This table gives density and lattice parameter a for 6 crystals of space group R-3m that contain fluorine. Calculations done in the chgnet package at the CHGNet 0.3.0+D3(BJ) level. Not computed: mean atomic mass. It is fixed by the formula.

```
crystal,mean atomic mass (u),density (g/cm³),a (Å)
KNaF2,25.0,2.6,3.52
RbNaF2,36.6,3.6,3.61
CsNaF2,48.5,4.2,3.77
LaOF,58.0,6.1,4.03
NdOF,59.7,6.6,3.96
GdOF,64.1,7.6,3.86
```

Where the lattice parameter a is larger, the mean atomic mass is mostly higher as well. One case that does not fit: LaOF against GdOF. The lattice parameter a of LaOF is larger (4.03 Å against 3.86 Å). Its mean atomic mass is lower (58.0 u against 64.1 u). KNaF2 3.52 Å, RbNaF2 3.61 Å, CsNaF2 3.77 Å. Going down the group, lattice parameter a increases each time.